We report lattice parameter a and Young's modulus of 12 crystals of space group P2, all computed with PET-MAD-S 1.6+D3(BJ) using UPET 0.3.1.

```
crystal        a (Å)  Young's modulus (GPa)
GaCuW2O8      4.5847                 139.11
AlInAg2W4O16  4.9643                 102.64
Sc5AlIn2N8    5.4839                 349.16
Al2AsPSe4S4   5.8719                  25.54
HfTiCl8       6.0828                  20.35
ZrTiCl8       6.0920                  19.74
HfTiBr6Cl2    6.2790                  15.73
HfTiBr8       6.4357                  19.66
ZrHfBr8       6.5687                  19.49
HfTiI8        6.9537                  20.28
ZrHfI8        7.0611                  19.74
HfSnI8        7.0693                  19.95
```

Lattice parameter a and Young's modulus tend to move in opposite directions across the table. HfSnI8 and HfTiBr6Cl2 run against this trend. The lattice parameter a of HfSnI8 is larger (7.0693 Å against 6.2790 Å), but its Young's modulus is higher (19.95 GPa against 15.73 GPa). The mean lattice parameter a is 6.6358 Å for the 7 crystals that contain hafnium and 5.3994 Å for all others.